Table of band gaps: crystals of space group P3m1

We calculated band gaps for 12 crystals of space group P3m1 with rSCAN, running Quantum ESPRESSO. The values follow. The crystal structures were relaxed beforehand with PBEsol. The mean atomic mass is not a calculated result but follows from the formula.

```
crystal     band gap (eV)  mean atomic mass (u)
AlBP2                 0.6                    25
Ti2Nb3VN6             0.0                    42
MgZnO2                2.3                    30
Ca2PH                 1.8                    28
CoNi2Cu               0.0                    60
CoNi4Cu2Pt            0.0                    77
YAlO3                 3.6                    33
CoNiRu                0.0                    73
Ni2CuPt               0.0                    94
LiCrPBr               0.5                    42
ZnCdO2                0.2                    52
Cu2ICl                1.0                    72
```

A larger band gap tends to go with a lower mean atomic mass, with some exceptions. Cu2ICl and Ti2Nb3VN6 go against this tendency. The band gap of Cu2ICl is 1.0 eV and that of Ti2Nb3VN6 is 0.0 eV, but the mean atomic mass of Cu2ICl, 72 u, is higher than that of Ti2Nb3VN6, 42 u.